Defect formation energy and outward shift of the neighbours across point defects in crystals that contain silicon

The table below gives defect formation energy and outward shift of the neighbours for 11 point defects in crystals that contain silicon, all calculated with PET-MAD-S 1.6 using UPET 0.3.1.

```json
[
  {"crystal": "Si5Ge", "crystal structure": "Imm2", "defect": "Ge vacancy, cell of 29 atoms", "defect formation energy (eV)": 4.017, "mean outward shift of neighbours (Å)": -0.3},
  {"crystal": "Ta5Si3", "crystal structure": "I4/mcm", "defect": "Si vacancy (10-fold site), cell of 31 atoms", "defect formation energy (eV)": 3.845, "mean outward shift of neighbours (Å)": 0.0},
  {"crystal": "ZrHfSi2", "crystal structure": "Pmn2_1", "defect": "Si vacancy (next to 4 Hf, 2 Si and 3 Zr), cell of 31 atoms", "defect formation energy (eV)": 2.408, "mean outward shift of neighbours (Å)": 0.0},
  {"crystal": "WSiGe", "crystal structure": "Cm", "defect": "W vacancy (next to 8 Ge and 2 Si), cell of 35 atoms", "defect formation energy (eV)": 1.994, "mean outward shift of neighbours (Å)": 0.0},
  {"crystal": "Si4C", "crystal structure": "R3m", "defect": "Si vacancy (site 8 of 8), cell of 29 atoms", "defect formation energy (eV)": 1.635, "mean outward shift of neighbours (Å)": -0.4},
  {"crystal": "SiSn", "crystal structure": "Imm2", "defect": "Sn vacancy (site 1 of 3), cell of 29 atoms", "defect formation energy (eV)": 1.440, "mean outward shift of neighbours (Å)": -0.8},
  {"crystal": "Pt2Si3", "crystal structure": "P6_3/mmc", "defect": "Pt vacancy, cell of 29 atoms", "defect formation energy (eV)": 1.319, "mean outward shift of neighbours (Å)": -0.1},
  {"crystal": "SiGe2Pb", "crystal structure": "R3m", "defect": "Pb vacancy, cell of 27 atoms", "defect formation energy (eV)": 1.005, "mean outward shift of neighbours (Å)": -0.6},
  {"crystal": "Ir4SiGe3", "crystal structure": "R3", "defect": "Ge-on-Si antisite, cell of 32 atoms", "defect formation energy (eV)": 0.763, "mean outward shift of neighbours (Å)": 0.0},
  {"crystal": "Si4PbC5", "crystal structure": "R3m", "defect": "Si vacancy (site 2 of 4), cell of 29 atoms", "defect formation energy (eV)": 0.627, "mean outward shift of neighbours (Å)": -0.8},
  {"crystal": "Si5Ge2SnC4", "crystal structure": "Cm", "defect": "Sn-on-Si antisite (site 1 of 5), cell of 24 atoms", "defect formation energy (eV)": 0.496, "mean outward shift of neighbours (Å)": 0.2}
]
```

Outward shift of the neighbours does not follow defect formation energy in any obvious way in these data.